## Calculated volume per atom and transverse speed of sound of crystals of space group P2/m

I computed the volume per atom and transverse speed of sound of 8 crystals of space group P2/m at the MACE-MPA-0 level with MACE 0.3.16, and the table below summarizes the values.

| crystal | volume per atom (Å³) | transverse speed of sound (km/s) |
|---|---|---|
| Pb4TeSeSO | 28.31 | 1.39 |
| HfNb3 | 19.20 | 1.44 |
| Cu3AuSn4 | 20.55 | 1.58 |
| LiGa2Ag | 16.46 | 1.63 |
| Y2Sc2AlInAs6 | 22.40 | 2.49 |
| SrLi8CdB4O12 | 10.70 | 3.25 |
| NbMoAs4 | 17.55 | 3.31 |
| ZrHf2TiN4 | 11.38 | 3.67 |

The volume per atom and the transverse speed of sound mostly move in opposite directions in this table: a larger volume per atom usually goes with a lower transverse speed of sound. The tendency does not hold for Y2Sc2AlInAs6 and HfNb3. The volume per atom of Y2Sc2AlInAs6 is larger (22.40 Å³, against 19.20 Å³ for HfNb3). Its transverse speed of sound is higher (2.49 km/s, against 1.44 km/s). The volume per atom ranges from 10.70 Å³ for SrLi8CdB4O12 to 28.31 Å³ for Pb4TeSeSO.